I ran GFN1-xTB calculations in tblite 0.8.0 for 8 bismuth-doped crystals, and the table collects the resulting change in volume per atom and distance to the site's neighbours.

| crystal | crystal structure | defect | change in volume (%) | mean distance to neighbours (Å) |
|---|---|---|---|---|
| RuO2 | Pa-3 | Bi-doped, cell of 24 atoms | 6.708 | 2.3580 |
| Ga3AlAs4 | P3m1 | Bi-doped, cell of 32 atoms | 3.672 | 2.6429 |
| Al2AsP | R3m | Bi-doped, cell of 52 atoms | 2.321 | 2.6001 |
| Ge11Sn | P3m1 | Bi-doped, cell of 48 atoms | 1.231 | 2.7052 |
| Si7Sn3 | R3m | Bi-doped, cell of 40 atoms | 0.223 | 2.6747 |
| Si7Sn | R3m | Bi-doped, cell of 32 atoms | 0.428 | 2.6580 |
| SiGeSn2 | R3m | Bi-doped, cell of 28 atoms | 0.854 | 2.6848 |
| Si5Sn2Pb | Cm | Bi-doped, cell of 32 atoms | -0.187 | 2.7329 |

- As a rule of thumb, the distance to the site's neighbours and the change in volume per atom pull in opposite directions here: where the distance to the site's neighbours is larger, the change in volume per atom tends to be smaller.
- The rule does not hold for Bi-doped Ge11Sn compared with Bi-doped Si7Sn3. Its distance to the site's neighbours is larger (2.7052 Å versus 2.6747 Å), but its change in volume per atom is larger (1.231 % versus 0.223 %).
- If I separate the 5 crystals that contain tin from the others, their mean change in volume per atom comes to 0.510 %, compared with 4.234 %.
- Bi-doped RuO2 has the largest change in volume per atom here (6.708 %), while Bi-doped Si5Sn2Pb sits at the other end with -0.187 %.